Computed density, density of states near the Fermi level and mean nearest-neighbour distance for crystals of space group R-3m

In this table, 13 crystals of space group R-3m appear with their density, density of states near the Fermi level and mean nearest-neighbour distance. None of the numbers were measured. All were calculated with r2SCAN+rVV10 in the unnamed code.

```
crystal   density (g/cm³)  DOS within 0.2 eV of the Fermi level (states/eV per atom)  mean nearest-neighbour distance (Å)
TaNiSi4               6.7                                                        0.4                                 2.34
Nb2Co3Mo              9.4                                                        1.0                                 2.54
Bi                    9.8                                                        0.1                                 3.07
CoPtSi4               7.2                                                        0.2                                 2.31
In4Te3                6.7                                                        0.5                                 3.06
NiPdSi4               5.3                                                        0.3                                 2.36
IrMo                 16.3                                                        0.7                                 2.74
Nb2GaC                7.7                                                        0.4                                 2.34
Cd2TeSe               7.1                                                        0.2                                 2.89
Y4Te3                 5.8                                                        0.6                                 3.05
Nb4Te3                8.4                                                        0.9                                 2.79
TiNiSi4               4.2                                                        0.3                                 2.35
AlNi                  5.9                                                        0.4                                 2.48
```

Knowing the density of a crystal here says little about its mean nearest-neighbour distance. With density values of 7.2 g/cm³ and 7.1 g/cm³, CoPtSi4 and Cd2TeSe are almost alike in this respect. Their mean nearest-neighbour distance, however, differs clearly, at 2.31 Å and 2.89 Å.